The surface energy and mean nearest-neighbour distance of some films with (100) faces

For 16 films with (100) faces, we worked out the surface energy and mean nearest-neighbour distance. The method was SevenNet-0, and the program was SevenNet 0.13.0. The table shows the values.

| crystal | crystal structure | film | surface energy (J/m²) | mean nearest-neighbour distance (Å) |
|---|---|---|---|---|
| Al5GaAs6(100) | C2/m | 6.7 Å | 0.31 | 2.528 |
| GaInO3(100) | C2/m | 19.0 Å | 0.37 | 1.926 |
| ZrTiO4(100) | Pmma | 5.8 Å | 0.65 | 1.933 |
| RbFeNiAs2(100) | I-4m2 | 5.7 Å | 0.75 | 2.480 |
| HfO2(100) | P4_2/nmc | 7.1 Å | 0.97 | 2.027 |
| SiO2(100) | rutile | 8.4 Å | 1.07 | 1.744 |
| ZrGeSb(100) | P4/nmm | 7.6 Å | 1.10 | 2.821 |
| Al8Co3(100) | C2/m | 4.0 Å | 1.24 | 2.385 |
| CaLaAlO4(100) | I4mm | 5.6 Å | 1.29 | 2.016 |
| Sc3Ga2N5(100) | C2/m | 3.5 Å | 1.52 | 2.042 |
| FeNi(100) | C2/m | 16.5 Å | 1.75 | 2.461 |
| TaNi3(100) | Pmmn | 6.4 Å | 1.83 | 2.497 |
| FeCo4(100) | C2/m | 10.7 Å | 2.17 | 2.445 |
| Hf3Si2(100) | P4/mbm | 10.5 Å | 2.36 | 2.620 |
| Co6Ru(100) | C2/m | 11.7 Å | 2.40 | 2.441 |
| MnCoB2(100) | Pmn2_1 | 4.5 Å | 2.73 | 1.932 |

For these crystals, the surface energy does not follow the mean nearest-neighbour distance in any clear way. A similar mean nearest-neighbour distance does not mean a similar surface energy. ZrTiO4(100) and MnCoB2(100) have 1.933 Å and 1.932 Å for mean nearest-neighbour distance. For surface energy they have 0.65 J/m² and 2.73 J/m². Of all the crystals, MnCoB2(100) has the highest surface energy (2.73 J/m²). Al5GaAs6(100) has the lowest surface energy (0.31 J/m²). We split the table into two groups. The 4 crystals that contain cobalt have a mean surface energy of 2.13 J/m². The others average 1.16 J/m².